We calculate the shear modulus, Debye temperature and elastic constant C11 of 9 crystals that contain aluminium with r2SCAN in the unnamed plane-wave code, and the following table reports the results.

| crystal | structure | shear modulus (GPa) | elastic Debye temperature (K) | C11 (GPa) |
|---|---|---|---|---|
| Ti3Al2WC2 | P3m1 | 130 | 630.81 | 341 |
| Cr2Al | I4/mmm | 115 | 633.17 | 376 |
| ScAlO3 | R32 | 112 | 817.94 | 395 |
| Al10WMo | P312 | 108 | 615.35 | 264 |
| Y3AlN4 | R-3m | 94 | 580.36 | 310 |
| NbAl5Pt2 | I4/mmm | 71 | 389.94 | 227 |
| LaLuAl2O6 | P-3m1 | 67 | 475.23 | 217 |
| Sc2Al4FeGe2 | I4/mmm | 61 | 483.75 | 183 |
| Al6CuW | P4/mmm | 31 | 318.50 | 172 |

The Debye temperature spans a range from 318.50 K for Al6CuW to 817.94 K for ScAlO3. The table shows a general tendency for the Debye temperature to rise as the elastic constant C11 rises. One exception concerns NbAl5Pt2 and Sc2Al4FeGe2: NbAl5Pt2 has the higher elastic constant C11, 227 GPa compared with 183 GPa, but its Debye temperature, 389.94 K, is lower than the 483.75 K of Sc2Al4FeGe2.